## Values of maximum atomic spin moment and lattice parameter a for crystals of space group Pmmm that contain palladium

For 13 crystals of space group Pmmm that contain palladium, the maximum atomic spin moment and lattice parameter a were computed with PBEsol using GPAW 26.7.0, and the results are given in the table.

```
crystal   max. spin moment of an atom (μB)  a (Å)
FeCoNiPd                              2.83  3.570
FePd2Pt                               3.07  2.708
FeCoPdIr                              2.72  3.617
MnNiPdPt                              3.41  3.665
MnFe2Pd3                              3.57  2.733
CoNiPdPt                              1.88  3.592
FeCoAuPd                              2.97  3.749
FeCoCuPd                              2.88  3.503
Fe2PdPt                               2.84  2.678
FePd3                                 3.10  2.716
FeNiPdPt                              3.09  3.631
Co2PdPt                               1.87  2.644
FeCoPd2                               2.92  2.644
```

Although the maximum atomic spin moment of FePd2Pt (3.07 μB) is close to that of FeNiPdPt (3.09 μB), the two crystals differ markedly in lattice parameter a, with 2.708 Å and 3.631 Å. No clear relation between the maximum atomic spin moment and the lattice parameter a is apparent in this table. For the 4 crystals that contain nickel, the mean lattice parameter a comes to 3.615 Å, whereas the other crystals average 2.999 Å.